Listed are 13 crystals of space group Immm with their density and volume per atom, as calculated with PBE in the unnamed plane-wave code. Unlike the other quantities, the mean atomic mass is taken from the formula rather than calculated.

```
crystal	mean atomic mass (u)	density (g/cm³)	volume per atom (Å³)
Mg	24.30	1.7	23.2
Mg3Se	37.97	2.4	26.2
SiO2	20.03	2.9	11.5
TiB2	23.16	3.4	11.3
Ba	137.33	3.6	63.5
Ba3B2	86.72	3.7	39.2
Al2O3	20.39	3.7	9.2
TiSi2	34.68	4.0	14.3
B3As5	50.88	4.9	17.3
Ti2Ta	92.23	8.5	18.1
Tl	204.38	10.8	31.4
TiTa2	136.59	12.5	18.1
BeIr2	131.15	16.4	13.3
```

Al2O3 has the smallest volume per atom (9.2 Å³), and Ba the largest (63.5 Å³). Crystals with a higher mean atomic mass generally have a larger volume per atom.

BeIr2 departs from this: its mean atomic mass is higher than that of Mg (131.15 u against 24.30 u), yet its volume per atom is smaller (13.3 Å³ against 23.2 Å³). The mean atomic mass of Ba (137.33 u) is close to that of TiTa2 (136.59 u), while the volume per atom is 63.5 Å³ and 18.1 Å³ respectively.